**Calculated mean nearest-neighbour distance and band gap of crystals that contain titanium**

This table brings together 8 crystals that contain titanium and reports their mean nearest-neighbour distance and band gap, which we compute with r2SCAN+D3(BJ) in the unnamed plane-wave code.

```
crystal                    mean nearest-neighbour distance (Å)  band gap (eV)
BaSrTi2O6 (P4/mmm)                                        2.12            2.2
TiAlRu2 (P4/mmm)                                          2.60            0.0
SrTiO3 (cubic perovskite)                                 2.11            2.3
ZrHf4Ti3S16 (P-3m1)                                       2.49            0.6
TiAl2 (I4/mmm)                                            2.77            0.0
ZrTiP2Cl2 (Pm)                                            2.48            1.7
TiGe2 (Immm)                                              2.73            0.0
ZrTiS4 (C2/m)                                             2.46            0.6
```

As a rule, the crystals with the larger mean nearest-neighbour distance show the smaller band gap. Compare ZrTiP2Cl2 with ZrTiS4: the mean nearest-neighbour distance of ZrTiP2Cl2, 2.48 Å, exceeds that of ZrTiS4, 2.46 Å, yet the band gap of ZrTiP2Cl2, 1.7 eV, is larger than the 0.6 eV of ZrTiS4. ZrTiP2Cl2 and ZrTiS4 have nearly the same mean nearest-neighbour distance, 2.48 Å and 2.46 Å, but their band gap differs clearly: 1.7 eV against 0.6 eV.